## Calculated densities of crystals of space group P4/mmm that contain selenium

The table lists the densities of 15 crystals of space group P4/mmm that contain selenium, as calculated with PBE in GPAW. The mean atomic mass given in the table is derived from the formula, not from the calculations.

\begin{tabular}{lrr}
\hline
crystal & mean atomic mass (u) & density (g/cm³) \\
\hline
SnPbTeSe & 133 & 7.00 \\
AlGeAsSe & 63 & 5.19 \\
CaCu2PbSe4 & 86 & 5.96 \\
NaBiSe2 & 97 & 6.12 \\
Mg2SeS & 40 & 3.42 \\
LiInSe & 67 & 4.30 \\
Ge2Sn2Te3Se & 106 & 6.09 \\
CaPbSe2 & 101 & 5.93 \\
TiPbSeO2 & 73 & 7.21 \\
TlBiSeS & 131 & 7.92 \\
TlBiTeSe & 155 & 8.21 \\
CaRuSeO2 & 50 & 5.16 \\
WSeO2 & 74 & 6.68 \\
InAgSe & 101 & 5.78 \\
GaAgTeSe & 96 & 6.88 \\
\hline
\end{tabular}

Among the crystals listed, TlBiTeSe has the highest density, at 8.21 g/cm³, and Mg2SeS the lowest, at 3.42 g/cm³. Crystals with a higher density tend to have a higher mean atomic mass as well.

An exception is formed by TiPbSeO2 and CaPbSe2: the density of TiPbSeO2 (7.21 g/cm³) is higher than that of CaPbSe2 (5.93 g/cm³), yet its mean atomic mass (73 u) is lower than that of CaPbSe2 (101 u). Heavier atoms are found in CaPbSe2 than in TiPbSeO2, yet CaPbSe2 has the lower density. The reason lies in the volume per atom, which is 28.36 Å³ for CaPbSe2 and 16.87 Å³ for TiPbSeO2. As density equals mean atomic mass over volume per atom, the larger volume of CaPbSe2 decides the comparison. For WSeO2 relative to InAgSe, too, the tendency is not observed. With 6.68 g/cm³ against 5.78 g/cm³, the density of WSeO2 is higher, whereas its mean atomic mass of 74 u is lower than the value of 101 u found for InAgSe. Although the atoms of InAgSe are heavier on average than those of WSeO2, the density of InAgSe is lower. More room is taken up per atom in InAgSe, 28.91 Å³ compared with 18.31 Å³, and density is the mean atomic mass divided by the volume per atom. For the 3 crystals that contain bismuth, the density averages 7.42 g/cm³, whereas the remaining crystals average 5.80 g/cm³. Whether each of these crystals can actually be made is not shown by such calculations, and some are known only on paper.